Each of the 6 crystals that contain magnesium below appears with its formation energy and maximum zone-centre phonon frequency without LO shift. The values come from calculations with PET-OMat-S+D3(BJ) in UPET 0.3.1.

```
crystal,structure,formation energy (eV/atom),"max. phonon at Γ, no LO shift (cm⁻¹)"
NaLaMg4As4,P2/m,-0.829,306.5
MgZn3Be2Se6,P31m,-0.769,499.9
MgB2Cl8,P-3m1,-1.272,756.2
Mg2AsI,R3m,-0.647,350.4
CsMgAgSe2,P-4m2,-0.398,258.2
MgGeAs2,I-42d,-0.210,296.3
```

The maximum zone-centre phonon frequency without LO shift and the formation energy mostly move in opposite directions in this table. Compare MgZn3Be2Se6 with NaLaMg4As4: the maximum zone-centre phonon frequency without LO shift of MgZn3Be2Se6, 499.9 cm⁻¹, exceeds that of NaLaMg4As4, 306.5 cm⁻¹, yet the formation energy of MgZn3Be2Se6, −0.769 eV/atom, is higher than the −0.829 eV/atom of NaLaMg4As4. Of all entries, MgGeAs2 shows the highest formation energy (−0.210 eV/atom), while MgB2Cl8 shows the lowest (−1.272 eV/atom).

Calculations of this kind do not show whether all of these crystals can be made, and some of them exist only on paper.